Computed electron affinity and band gap of selected films with (010) faces that contain arsenic

For 10 films with (010) faces that contain arsenic, the electron affinity and band gap were calculated with GPAW at the PBE0@PBE level and are given in the table. Before the calculations, the structures were relaxed using PBE.

| crystal | crystal structure | film | electron affinity (eV) | band gap (eV) |
|---|---|---|---|---|
| Ga3SbAsP(010) | Cm | 6.2 Å | 4.1 | 1.56 |
| AlGaInAs3(010) | Imm2 | 6.2 Å | 4.2 | 1.60 |
| AlGa4As5(010) | Cm | 6.1 Å | 4.2 | 1.65 |
| BaGa2As2(010) | P2_1/c | 20.2 Å | 3.1 | 1.77 |
| AlGa2As3(010) | Imm2 | 18.3 Å | 3.5 | 2.27 |
| Al2AsP(010) | Cm | 11.9 Å | 3.8 | 2.46 |
| Al2Ga2InAs5(010) | Cm | 4.1 Å | 3.0 | 3.09 |
| AlIn2As2P(010) | Cm | 4.2 Å | 3.0 | 3.16 |
| Ga5AsP4(010) | Cm | 3.9 Å | 3.1 | 3.25 |
| Al2GaAsP2(010) | Imm2 | 3.9 Å | 3.1 | 3.32 |

A larger band gap usually goes together with a smaller electron affinity in this table. The trend is broken by Al2GaAsP2(010) and Al2Ga2InAs5(010). With 3.32 eV, Al2GaAsP2(010) has a larger band gap than Al2Ga2InAs5(010) with 3.09 eV, but the electron affinity of Al2GaAsP2(010) (3.1 eV) is larger than that of Al2Ga2InAs5(010) (3.0 eV).